For 10 crystals that contain iron I computed the maximum atomic spin moment and band gap on the k-point mesh using PBE+U as implemented in VASP 6.6.1. The values are collected below. Zero stands for any gap under 0.1 eV. The mean atomic mass is not a result of the calculations. It follows directly from the formula.

| crystal | structure | max. spin moment of an atom (μB) | mean atomic mass (u) | gap on the k-point mesh (eV) |
|---|---|---|---|---|
| GdGa4Fe9B | I4/mcm | 7.02 | 63 | 0.00 |
| Rb2InFeO4 | P2_1/m | 4.15 | 51 | 1.74 |
| Ca2FeOsO6 | P2_1/c | 4.21 | 42 | 0.48 |
| Rb2FeCoF6 | Fm-3m | 4.25 | 40 | 0.30 |
| Fe3Cu3MoO8 | R-3m | 3.73 | 39 | 0.00 |
| ZnFe4CoO8 | F-43m | 4.30 | 34 | 1.31 |
| CaFeCoO4 | Pmmn | 4.26 | 31 | 2.04 |
| Sc2FeNiO6 | P2_1/c | 4.19 | 30 | 0.51 |
| Li3Mn4FeO8 | P-1 | 4.42 | 27 | 0.00 |
| Li3Fe2Si2O8 | Pc | 4.25 | 21 | 1.56 |

GdGa4Fe9B has the largest maximum atomic spin moment in the table, 7.02 μB, and Fe3Cu3MoO8 the smallest, 3.73 μB. There is no clear tendency linking the maximum atomic spin moment to the band gap on the k-point mesh among these crystals.